## Calculated effective hole mass and band gap of crystals of space group Cm

For each of 9 crystals of space group Cm, the table gives the effective hole mass and band gap, computed with rSCAN using the VASP 6.6.1 code. The structures used here come from an earlier relaxation with r2SCAN, a different method from the one used for the values.

\begin{tabular}{lrr}
\hline
crystal & hole mass (mₑ) & band gap (eV) \\
\hline
AlGa3B2N6 & 0.658 & 3.23 \\
Al2Ga3InN6 & 0.667 & 2.27 \\
Si4GeSn2PbO16 & 1.570 & 2.15 \\
Si5PbC6 & 0.688 & 1.21 \\
BeCd4Te3Se2 & 0.275 & 1.04 \\
Al5GaSb2P4 & 0.315 & 0.91 \\
YSc4AlN6 & 0.368 & 0.53 \\
AlGaIn4As6 & 0.077 & 0.42 \\
ScGe2SbTe5 & 0.189 & 0.40 \\
\hline
\end{tabular}

On the whole, crystals with a larger effective hole mass also have a larger band gap, though the rule is not strict. The comparison of Si4GeSn2PbO16 with AlGa3B2N6 goes against the trend. With 1.570 mₑ to 0.658 mₑ, Si4GeSn2PbO16 has the larger effective hole mass, but with 2.15 eV to 3.23 eV, its band gap is the smaller of the two.

YSc4AlN6 and BeCd4Te3Se2 break the pattern too: YSc4AlN6 has the larger effective hole mass (0.368 mₑ against 0.275 mₑ), yet its band gap, at 0.53 eV, is smaller than that of BeCd4Te3Se2 (1.04 eV). No crystal in the table has an effective hole mass above that of Si4GeSn2PbO16, which comes to 1.570 mₑ, and none falls below that of AlGaIn4As6, at 0.077 mₑ.